**Density, volume per atom and minimum optical phonon frequency calculated for crystals of space group Cmmm**

The table lists the density, volume per atom and minimum optical phonon frequency of 13 crystals of space group Cmmm, as calculated with PBE in VASP.

```
crystal   density (g/cm³)  volume per atom (Å³)  min. optical phonon at Γ (cm⁻¹)
VW                 13.138                  14.8                           210.50
PtRhO4              9.154                  10.9                          -142.07
Ni3Pd               9.653                  12.1                           106.48
TiRe               12.768                  15.2                           206.02
TaW                17.772                  17.0                           135.88
MnNiCl4             3.408                  20.7                            35.15
NbW                13.568                  16.9                           162.00
MnGeO4              5.497                   9.6                           107.42
LuTaO4              8.972                  13.0                           -93.44
Sc2InBN4            5.167                  10.9                          -630.64
CaMgF4              2.818                  13.8                            68.37
TiW                11.897                  16.2                           144.87
ZrTiN               5.931                  14.3                            69.53
```

The highest minimum optical phonon frequency in the table is found for VW (210.50 cm⁻¹), the lowest for Sc2InBN4 (-630.64 cm⁻¹). The density is mostly higher where the minimum optical phonon frequency is higher. This tendency is not followed by TiRe and TaW. Although TiRe has the higher minimum optical phonon frequency (206.02 cm⁻¹ against 135.88 cm⁻¹), its density is lower (12.768 g/cm³ against 17.772 g/cm³). In the series VW 210.50 cm⁻¹, NbW 162.00 cm⁻¹, TaW 135.88 cm⁻¹, a single element is replaced by the next one down its group, and the minimum optical phonon frequency falls at each step. A mean minimum optical phonon frequency of 163.31 cm⁻¹ is found for the 4 crystals that contain tungsten, compared with -30.35 cm⁻¹ for the remainder. A negative entry in the phonon table stands for an imaginary frequency. The presence of an imaginary frequency shows that the structure is not stable in this form.